The table below lists the density of states near the Fermi level and mean nearest-neighbour distance of 11 single layers, as calculated with PBE in GPAW 26.7.0.

| crystal | DOS within 0.2 eV of the Fermi level (states/eV per atom) | mean nearest-neighbour distance (Å) |
|---|---|---|
| ZnCuPCl | 0.950 | 2.31 |
| TiSnS4 | 0.136 | 2.49 |
| AlGaCuS4 | 0.342 | 2.29 |
| ReWMo2S8 | 0.376 | 2.40 |
| SiSnPbC | 0.249 | 2.21 |
| ReWS4 | 0.534 | 2.40 |
| LaTe3 | 0.229 | 3.20 |
| Hf3TiTe4Se4 | 0.232 | 2.70 |
| TaNb2Se6 | 0.643 | 2.59 |
| NbTeSe | 1.032 | 2.68 |
| Zr2PtSnTe8 | 0.353 | 2.81 |

When the mean nearest-neighbour distance is compared with the density of states near the Fermi level, no consistent pattern is found for these crystals. With mean nearest-neighbour distance values of 2.31 Å and 2.29 Å, ZnCuPCl and AlGaCuS4 are nearly matched, but the density of states near the Fermi level of ZnCuPCl (0.950 states/eV per atom) differs clearly from that of AlGaCuS4 (0.342 states/eV per atom).